Outward shift of the neighbours and maximum shift of a host atom of point defects in crystals that contain sulfur

The table lists the outward shift of the neighbours and maximum shift of a host atom of 10 point defects in crystals that contain sulfur, calculated with PBE+D3(BJ) in GPAW.

| crystal | crystal structure | defect | mean outward shift of neighbours (Å) | max. shift of a host atom (Å) |
|---|---|---|---|---|
| SnTeS | P3m1 | Te-on-S antisite (site 1 of 2), cell of 24 atoms | 0.06 | 0.143 |
| TaMoSe2S2 | P-6m2 | Se-on-S antisite, cell of 24 atoms | 0.05 | 0.056 |
| Mo2SeS3 | P3m1 | S-on-Mo antisite (next to 6 S), cell of 24 atoms | 0.04 | 0.136 |
| W2SeS3 | P3m1 | S-on-W antisite (next to 6 S), cell of 24 atoms | 0.04 | 0.127 |
| TaMo3S8 | P-6m2 | Ta-on-Mo antisite (site 1 of 2), cell of 36 atoms | 0.03 | 0.039 |
| NbW3Se3S5 | Cm | Se-on-S antisite (site 2 of 5), cell of 24 atoms | 0.03 | 0.045 |
| WMoS4 | P-6m2 | W vacancy, +2% biaxial strain in the (0001) plane, cell of 23 atoms | 0.03 | 0.090 |
| WS2 | P6_3/mmc | W vacancy, cell of 23 atoms | 0.00 | 0.077 |
| W2Mo2TeS7 | P3m1 | Mo vacancy (next to 3 S and 3 Te), cell of 35 atoms | -0.05 | 0.209 |
| WMoSe2S2 | P-6m2 | Se vacancy, −1.5% biaxial strain in the (0001) plane, cell of 23 atoms | -0.05 | 0.066 |

Knowing the maximum shift of a host atom of a crystal in this table tells little about its outward shift of the neighbours. Of all entries, the Mo vacancy in W2Mo2TeS7 has the largest maximum shift of a host atom (0.209 Å) and the Ta-on-Mo antisite in TaMo3S8 the smallest maximum shift of a host atom (0.039 Å).